The following table gathers the estimated Vickers hardness, lattice thermal conductivity at 300 K and minimum optical phonon frequency of 9 crystals of space group I-4m2. All values come from calculations with PET-OMat-S, carried out in UPET.

| crystal | estimated Vickers hardness (GPa) | lattice thermal conductivity at 300 K (W/(m K)) | min. optical phonon at Γ (cm⁻¹) |
|---|---|---|---|
| AlGa2In2N5 | 12.4 | 71.7 | 89.79 |
| Al3As2P | 6.3 | 45.3 | 90.00 |
| Al2InAsP2 | 5.8 | 27.1 | 79.06 |
| AlGa2As2P | 6.2 | 33.7 | 78.76 |
| Ga2InN3 | 12.7 | 76.1 | 123.80 |
| AlGa2In2Sb5 | 3.4 | 9.7 | 36.30 |
| AlIn2Sb2P | 3.7 | 14.4 | 46.36 |
| AlIn2AsP2 | 5.0 | 17.6 | 56.46 |
| AlGa2Sb2P | 4.9 | 16.9 | 58.21 |

The minimum optical phonon frequency is highest for Ga2InN3, where it reaches 123.80 cm⁻¹, and lowest for AlGa2In2Sb5, where it comes to 36.30 cm⁻¹. In most cases, a crystal with a higher minimum optical phonon frequency also has a higher lattice thermal conductivity at 300 K, though this should be read as a tendency rather than a strict rule. Looking closely, Al3As2P and AlGa2In2N5 do not fit the pattern. The minimum optical phonon frequency is 90.00 cm⁻¹ for Al3As2P and 89.79 cm⁻¹ for AlGa2In2N5, while the lattice thermal conductivity at 300 K is 45.3 W/(m K) for Al3As2P and 71.7 W/(m K) for AlGa2In2N5, so the lattice thermal conductivity at 300 K of Al3As2P is lower.